The following table holds formation energy and density of 10 crystals that contain titanium, as computed with r2SCAN in the unnamed plane-wave code. Mean atomic mass needs no calculation. The formula fixes it.

```
crystal     structure  formation energy (eV/atom)  density (g/cm³)  mean atomic mass (u)
Ti5Ru3         P4/mmm                       -0.65              7.5                  67.8
Ti3TaMn4         Fmmm                       -0.09              8.5                  68.0
Ti3MoSi2         Fmm2                       -0.67              5.4                  49.3
TiVO4          Pmn2_1                       -2.91              4.1                  27.1
Ti2W3            Fmmm                       -0.01             13.4                 129.5
TiMo2Si6         C222                       -0.47              5.6                  45.4
TiNb2CN2           Pm                       -1.02              6.7                  45.6
Ba2SrTi3O9      P-3m1                       -3.42              5.8                  43.3
TiO2           rutile                       -3.32              4.2                  26.6
TiAgRhRu        F-43m                       -0.09             10.0                  89.9
```

Among these crystals, Ti2W3 shows the highest density (13.4 g/cm³), while TiVO4 shows the lowest (4.1 g/cm³). The density and the mean atomic mass tend to rise together here: a higher density usually comes with a higher mean atomic mass.

Not every pair follows the pattern. For Ba2SrTi3O9 and Ti3MoSi2, the densities are 5.8 g/cm³ and 5.4 g/cm³, so Ba2SrTi3O9 has the higher density, yet the mean atomic masses are 43.3 u and 49.3 u, and the mean atomic mass of Ba2SrTi3O9 is the lower one. Ti3MoSi2 has heavier atoms than Ba2SrTi3O9 and still comes out less dense. Its atoms take up 15.04 Å³ each, against 12.48 Å³ in Ba2SrTi3O9. Since density is mean atomic mass over volume per atom, the extra room decides the comparison. We split the table: 3 crystals contain oxygen and average 4.7 g/cm³ for the density, the remaining ones 8.2 g/cm³.